We start from a table of 8 point defects in crystals that contain tellurium. The columns give the distance to the site's neighbours, change in volume per atom and maximum atomic spin moment, which were obtained from PBE+D3(BJ) calculations run in VASP.

```
crystal    crystal structure                      defect  mean distance to neighbours (Å)  change in volume (%)  max. spin moment of an atom (μB)
Sb2TeSeS                 R3m  Si-doped, cell of 35 atoms                             2.20                  -0.3                             0.159
GaInTe2                P-6m2  Fe-doped, cell of 32 atoms                             2.53                  -1.2                             2.846
VMoTe2S2               P-6m2                      25% As                             2.54                   1.1                             0.595
Sb2Te2Se                R-3m                    12.5% Ti                             2.74                  -1.7                             0.707
BiSbTeSe2                R3m  Ti-doped, cell of 35 atoms                             2.74                  -1.4                             0.605
BiSbTe2                 P3m1  Mo-doped, cell of 36 atoms                             2.78                  -2.0                             2.081
VWTe2S2                P-6m2                      25% Sb                             2.82                  -0.8                             0.649
BiSb3Te6                  Cm  Ti-doped, cell of 30 atoms                             2.84                  -1.5                             0.787
```

Comparing the columns, crystals with a larger maximum atomic spin moment mostly have a smaller change in volume per atom. A departure from this is found for Fe-doped GaInTe2 and Sb2Te2Se with 12.5% Ti. Although the maximum atomic spin moment of Fe-doped GaInTe2 is larger (2.846 μB versus 0.707 μB), its change in volume per atom is larger (-1.2 % versus -1.7 %).

The largest maximum atomic spin moment in the table belongs to Fe-doped GaInTe2 (2.846 μB). The smallest belongs to Si-doped Sb2TeSeS (0.159 μB). Compare VMoTe2S2 with 25% As and Ti-doped BiSbTeSe2. Their maximum atomic spin moment is nearly the same (0.595 μB and 0.605 μB), but their change in volume per atom differs clearly: 1.1 % against -1.4 %.